**Computed minimum direct gaps across crystals that contain oxygen**

For 14 crystals that contain oxygen, minimum direct gaps were calculated with ABINIT at the revPBE level, and the results are collected below. As input, the calculations used structures previously relaxed with PBE. Unlike the other columns, the mean atomic mass comes from the formula and not from the calculations. From calculations of this kind alone, it cannot be said whether every one of these crystals can be made. Some exist only on paper.

| crystal | mean atomic mass (u) | minimum direct gap (eV) |
|---|---|---|
| BPO4 (I-4) | 17.6 | 7.643 |
| Mg3CdO4 (Cm) | 31.2 | 1.901 |
| HfTiSi2O8 (I-4m2) | 34.2 | 2.663 |
| KIO4 (I4_1/a) | 38.3 | 2.546 |
| Sr3Ti2O7 (I4/mmm) | 39.2 | 2.242 |
| SrTi2SnO6 (Fm-3m) | 39.8 | 1.666 |
| BaSrTi2O6 (Fm-3m) | 41.7 | 1.847 |
| CaSb2O6 (P-31m) | 42.2 | 3.116 |
| HfSiO4 (I4_1/a) | 45.1 | 5.063 |
| SrSb2O6 (P-31m) | 47.5 | 3.184 |
| HfTiO4 (P-4m2) | 48.4 | 2.444 |
| BaSb2O6 (P-31m) | 53.0 | 3.135 |
| HfSnO4 (P-4m2) | 60.2 | 1.972 |
| PbZrO3 (Amm2) | 69.3 | 3.033 |

Across these crystals, mean atomic mass does not follow minimum direct gap in any obvious way. Ranked by minimum direct gap, BPO4 stands at the top with 7.643 eV and SrTi2SnO6 at the bottom with 1.666 eV. With one element moving down its group, the minimum direct gap changes without a single direction: CaSb2O6 3.116 eV, SrSb2O6 3.184 eV, BaSb2O6 3.135 eV.